# The density of states near the Fermi level, work function and maximum atomic spin moment of films with (100) faces

The table lists the density of states near the Fermi level, work function and maximum atomic spin moment of 6 films with (100) faces, all calculated with PW91 in SIESTA. The structures used here come from an earlier relaxation with PBEsol.

| crystal | crystal structure | film | DOS within 0.2 eV of the Fermi level (states/eV per atom) | work function (eV) | max. spin moment of an atom (μB) |
|---|---|---|---|---|---|
| FeNi3(100) | I4/mmm | 3.5 Å | 1.17 | 4.51 | 3.030 |
| Co6Pd(100) | C2/m | 11.7 Å | 1.15 | 4.05 | 2.028 |
| KMnCoAs2(100) | I-4m2 | 3.8 Å | 0.49 | 4.09 | 3.548 |
| VO2(100) | P4_2/mnm | 4.5 Å | 0.37 | 5.42 | 1.031 |
| TiVO4(100) | P-42_1m | 4.6 Å | 0.33 | 5.10 | 0.879 |
| Sr2HfRuO6(100) | I4/m | 8.4 Å | 0.18 | 4.05 | 1.294 |

KMnCoAs2(100) has the largest maximum atomic spin moment in the table, 3.548 μB, and TiVO4(100) has the smallest, at 0.879 μB. Crystals with a higher density of states near the Fermi level mostly have a larger maximum atomic spin moment as well. Compare FeNi3(100) with KMnCoAs2(100): a higher density of states near the Fermi level for FeNi3(100) (1.17 states/eV per atom against 0.49 states/eV per atom) comes with a smaller maximum atomic spin moment (3.030 μB against 3.548 μB). Among the 3 crystals that contain oxygen, the mean maximum atomic spin moment is 1.068 μB. The other crystals give a mean of 2.869 μB.